Crystals of space group C222: calculated band gap, density and lattice parameter a

Using the unnamed code, we computed the band gap, density and lattice parameter a of 6 crystals of space group C222 at the PBE level. The results are listed in the table. The mean atomic mass is determined by the composition and is therefore not an outcome of the calculations.

```
crystal,band gap (eV),mean atomic mass (u),density (g/cm³),a (Å)
Cr2MoSn6,0.0,101,8.15,5.3478
CuAuSn8,0.0,121,7.88,6.6547
ZrHfNb2O8,0.0,49,5.80,5.6758
Sn2CO6,1.6,38,3.79,5.4651
Ge2CO6,3.2,28,3.48,5.0820
Si2CO6,5.9,18,2.57,4.9220
```

A higher density is, for most of the crystals, accompanied by a smaller band gap.

With PBE, calculated band gaps usually fall below the measured ones. PBE usually gives volumes slightly larger than measured, and so densities slightly too low.